## Mean nearest-neighbour distance and maximum zone-centre phonon frequency without LO shift of crystals that contain silicon

r2SCAN calculations performed in VASP provide the mean nearest-neighbour distance and maximum zone-centre phonon frequency without LO shift of the 11 crystals that contain silicon collected here.

| crystal | mean nearest-neighbour distance (Å) | max. phonon at Γ, no LO shift (cm⁻¹) |
|---|---|---|
| MgSi (Cmcm) | 2.561 | 416 |
| SrAlSi (P-6m2) | 2.778 | 435 |
| BaPtSi3 (I4mm) | 2.651 | 349 |
| Cu2HgSiTe4 (I-42m) | 2.596 | 351 |
| Si3Ge (P2/m) | 2.359 | 504 |
| Si7Sn (I-42m) | 2.383 | 506 |
| IrRuSi2 (P4/mmm) | 2.551 | 414 |
| TiSi (P4/nmm) | 2.691 | 282 |
| Si3Sn (R3m) | 2.415 | 474 |
| SiGe3 (P3m1) | 2.423 | 407 |
| Si5Sn (P3m1) | 2.386 | 494 |

The largest mean nearest-neighbour distance in the table belongs to SrAlSi (2.778 Å), the smallest mean nearest-neighbour distance to Si3Ge (2.359 Å). Mean nearest-neighbour distance and maximum zone-centre phonon frequency without LO shift are negatively correlated in this set: crystals whose mean nearest-neighbour distance is larger mostly have a lower maximum zone-centre phonon frequency without LO shift. This does not apply to every pair. SrAlSi has a larger mean nearest-neighbour distance than Cu2HgSiTe4 (2.778 Å and 2.596 Å) and nevertheless a higher maximum zone-centre phonon frequency without LO shift (435 cm⁻¹ and 351 cm⁻¹). Likewise, MgSi combines a larger mean nearest-neighbour distance than SiGe3 (2.561 Å versus 2.423 Å) with a higher maximum zone-centre phonon frequency without LO shift (416 cm⁻¹ versus 407 cm⁻¹).